For 12 crystals of three elements, I calculated the minimum optical phonon frequency, formation energy and shear modulus with PET-OMAD-S as implemented in UPET. The results are collected in the following table.

| crystal | min. optical phonon at Γ (cm⁻¹) | formation energy (eV/atom) | shear modulus (GPa) |
|---|---|---|---|
| LiMgN (half-Heusler) | 441 | -0.7177 | 81.6 |
| TaMo3N4 (C2/m) | 117 | -0.7620 | 204.2 |
| TaNb3P4 (Pmm2) | 76 | -1.0836 | 97.2 |
| RbLuSe2 (R-3m) | 73 | -1.5581 | 25.0 |
| RhPbBi (Ima2) | 57 | -0.1227 | 27.1 |
| AlCuTe2 (I-42d) | 49 | -0.2776 | 21.3 |
| GaIn4As5 (Imm2) | 43 | -0.2119 | 26.2 |
| Zn3Te2Se (P3m1) | 38 | -0.4707 | 24.7 |
| Li2RuSb2 (Cmcm) | 20 | -0.1745 | 11.9 |
| La2WS6 (R-3) | -28 | -1.1910 | 11.1 |
| Pt3PbS4 (Pmmm) | -46 | -0.3423 | 12.3 |
| Pt3GeS4 (Pmmm) | -101 | -0.3074 | 19.3 |

There is a general tendency for the shear modulus to be higher when the minimum optical phonon frequency is higher. This does not hold for Li2RuSb2 and Pt3GeS4. Although the minimum optical phonon frequency of Li2RuSb2 is higher (20 cm⁻¹ compared with -101 cm⁻¹), its shear modulus of 11.9 GPa is lower than the 19.3 GPa of Pt3GeS4. Averaged over the 3 crystals that contain sulfur, the minimum optical phonon frequency is -58 cm⁻¹. For the remaining crystals, the mean is 102 cm⁻¹. In this table I list negative frequencies for imaginary modes. An imaginary frequency shows that the structure is not stable in this form.